Results for single layers: electron affinity, minimum direct gap and ionisation energy

We consider 10 single layers. Their electron affinity, minimum direct gap and ionisation energy were computed in VASP at the r2SCAN level and are listed below. The crystal structures had been relaxed beforehand with rev-vdW-DF2.

```json
[
  {"crystal": "MoO3", "electron affinity (eV)": 6.89, "minimum direct gap (eV)": 2.892, "ionisation energy (eV)": 8.85},
  {"crystal": "SnSb2Te4", "electron affinity (eV)": 4.16, "minimum direct gap (eV)": 0.854, "ionisation energy (eV)": 4.99},
  {"crystal": "B3P2N", "electron affinity (eV)": 3.35, "minimum direct gap (eV)": 1.187, "ionisation energy (eV)": 4.53},
  {"crystal": "PbCl2", "electron affinity (eV)": 4.12, "minimum direct gap (eV)": 4.111, "ionisation energy (eV)": 7.67},
  {"crystal": "GeSnS3", "electron affinity (eV)": 3.70, "minimum direct gap (eV)": 2.146, "ionisation energy (eV)": 5.81},
  {"crystal": "Sn2SeS", "electron affinity (eV)": 3.16, "minimum direct gap (eV)": 1.543, "ionisation energy (eV)": 4.62},
  {"crystal": "GeSnS2", "electron affinity (eV)": 3.77, "minimum direct gap (eV)": 1.694, "ionisation energy (eV)": 4.94},
  {"crystal": "Si3H", "electron affinity (eV)": 3.67, "minimum direct gap (eV)": 1.746, "ionisation energy (eV)": 4.78},
  {"crystal": "Sc2Ge2S5", "electron affinity (eV)": 4.97, "minimum direct gap (eV)": 1.207, "ionisation energy (eV)": 6.18},
  {"crystal": "Pb3SO6", "electron affinity (eV)": 3.07, "minimum direct gap (eV)": 3.254, "ionisation energy (eV)": 6.23}
]
```

Crystals with a larger minimum direct gap tend to have a higher ionisation energy as well. The rule is not strict. Not every pair follows this. Sn2SeS has a minimum direct gap of 1.543 eV, and SnSb2Te4 one of 0.854 eV. The ionisation energy of Sn2SeS is lower, however, at 4.62 eV compared with 4.99 eV.